Maximum atomic spin moment and gap between filled and empty levels in a set of point defects in crystals that contain magnesium

The following table covers 6 point defects in crystals that contain magnesium. Their maximum atomic spin moment and gap between filled and empty levels are not measured values but results of PW91 calculations that I carried out with SIESTA.

| crystal | crystal structure | defect | max. spin moment of an atom (μB) | gap between filled and empty levels (eV) |
|---|---|---|---|---|
| BaMgCl2F2 | Cm | O-doped, cell of 24 atoms | 0.787 | 1.39 |
| Li6MgCl8 | Fm-3m | Cl vacancy (5-fold site), cell of 29 atoms | 0.342 | 0.58 |
| CaMgZnO3 | P3m1 | Zn vacancy, cell of 23 atoms | 0.486 | 0.10 |
| Mg2ZnCdO4 | P3m1 | Cd vacancy, cell of 31 atoms | 0.506 | 0.04 |
| MgZnO2 | R-3m | Zn vacancy, cell of 27 atoms | 0.175 | 0.00 |
| MgCO3 | R-3c | Mg vacancy, cell of 39 atoms | 0.159 | 0.00 |

Of the crystals in the table, 3 contain zinc. Their mean gap between filled and empty levels is 0.05 eV, compared with 0.66 eV for the remaining ones. Crystals with a larger maximum atomic spin moment mostly have a larger gap between filled and empty levels as well. The Cd vacancy in Mg2ZnCdO4 does not fit this tendency: its maximum atomic spin moment is larger than that of the Cl vacancy in Li6MgCl8 (0.506 μB against 0.342 μB), yet its gap between filled and empty levels is smaller (0.04 eV against 0.58 eV).